Change in volume per atom and maximum gap near the Fermi level of point defects in crystals that contain lead

The table below gives change in volume per atom and maximum gap near the Fermi level for 6 point defects in crystals that contain lead. All values were obtained from rev-vdW-DF2 calculations carried out in CP2K.

```
crystal,crystal structure,defect,change in volume (%),max. gap near the Fermi level (eV)
Pb3TeSeS,P3m1,"Sb-doped, cell of 24 atoms",-1.015,0.249
PbTe,rock salt,"Au-doped, cell of 32 atoms",-2.357,0.344
Pb5Se4S,Immm,12.5% P,-1.983,0.234
SnPbTeSe,R3m,14.3% Cl,1.581,0.389
Pb3SeS2,I4/mmm,"I-doped, cell of 30 atoms",2.826,0.553
PbS,rock salt,"Se-doped, cell of 32 atoms",0.653,0.441
```

Of all entries, I-doped Pb3SeS2 shows the largest change in volume per atom and Au-doped PbTe the smallest, at 2.826 % and -2.357 % respectively. The change in volume per atom and the maximum gap near the Fermi level broadly rise together: a larger change in volume per atom usually goes with a larger maximum gap near the Fermi level. Sb-doped Pb3TeSeS runs against this trend. Its change in volume per atom is larger than that of Au-doped PbTe (-1.015 % against -2.357 %), yet its maximum gap near the Fermi level is smaller (0.249 eV against 0.344 eV).